Using CP2K with PBE, degree of spin polarisation near the Fermi level and net spin moment per atom were computed for 10 crystals that contain sulfur, and these values make up the table below. The crystal structures used here had previously been relaxed with PBEsol.

```
crystal	degree of spin polarisation (%)	net moment per atom (μB)
Mn2PdSe2S (P3m1)	80	1.33
Mn3HgTe3S (P3m1)	38	1.85
Ga2NiSe2S2 (C2)	75	0.28
InCo3BiS2 (R-3m)	52	0.13
ZnCoSO (P3m1)	78	0.74
NaVS2 (R-3m)	100	0.50
Mn2CuSe2S (P3m1)	20	1.43
VAlS3 (R32)	100	0.40
Co3Ge2S2 (R-3m)	34	0.11
BaVS3 (P6_3/mmc)	81	0.15
```

Within this table, degree of spin polarisation near the Fermi level and net spin moment per atom show no clear relation. Among the crystals, 3 contain vanadium. Their mean degree of spin polarisation near the Fermi level is 94 %, while that of the others is 54 %.